**Computed distance to the site's neighbours and change in volume per atom for antimony-doped crystals**

Calculations with LDA, run in VASP, supply the distance to the site's neighbours and change in volume per atom of the 19 antimony-doped crystals in the table.

```
crystal     crystal structure                                                                defect  mean distance to neighbours (Å)  change in volume (%)
MgAl2InSi2             Pmn2_1                                            Sb-doped, cell of 24 atoms                            2.970                 3.875
Mg6SeS5                  P3m1                                            Sb-doped, cell of 48 atoms                            2.707                 1.012
MgZnCd4Se6                 Pm                                            Sb-doped, cell of 24 atoms                            2.703                 1.461
Cd2TeSe                 P-4m2                                            Sb-doped, cell of 32 atoms                            2.702                -0.220
ZnCd3S4                  P3m1  Sb-doped, −2.4% biaxial strain in the (0001) plane, cell of 32 atoms                            2.689                 1.413
ZnCdSeS                  P3m1  Sb-doped, −1.5% biaxial strain in the (0001) plane, cell of 36 atoms                            2.620                 1.083
InPt5Si                P4/mmm                                            Sb-doped, cell of 28 atoms                            2.572                 2.592
Si5Sn                    C2/m                                            Sb-doped, cell of 36 atoms                            2.569                -0.274
Si3Sn                     R3m                                            Sb-doped, cell of 28 atoms                            2.564                -0.466
Si7Ge                     R3m                                            Sb-doped, cell of 32 atoms                            2.547                 1.196
ZnS                       R3m                                            Sb-doped, cell of 24 atoms                            2.506                 3.118
Co3NiSi8                Pm-3m                                            Sb-doped, cell of 24 atoms                            2.395                 3.370
ZrTaNb2N4                P3m1  Sb-doped, −2.4% biaxial strain in the (0001) plane, cell of 32 atoms                            2.324                 1.296
Mg2ZnO3                 P-3m1  Sb-doped, +1.2% biaxial strain in the (0001) plane, cell of 24 atoms                            2.258                 4.315
NbSiC2                 P6_3mc                                            Sb-doped, cell of 32 atoms                            2.121                 0.950
PbO                    P6_3mc                                            Sb-doped, cell of 32 atoms                            2.076                -1.117
Si3Ge3N8                  P-6                                            Sb-doped, cell of 28 atoms                            2.032                 4.009
VO2                  P4_2/mnm                                            Sb-doped, cell of 24 atoms                            1.993                 2.974
Si2GeO6                    C2                                            Sb-doped, cell of 36 atoms                            1.962                 3.716
```

The change in volume per atom and the distance to the site's neighbours show no clear relation in this table. Of the crystals in the table, 4 contain oxygen. Their mean distance to the site's neighbours is 2.072 Å, against 2.535 Å for the remainder.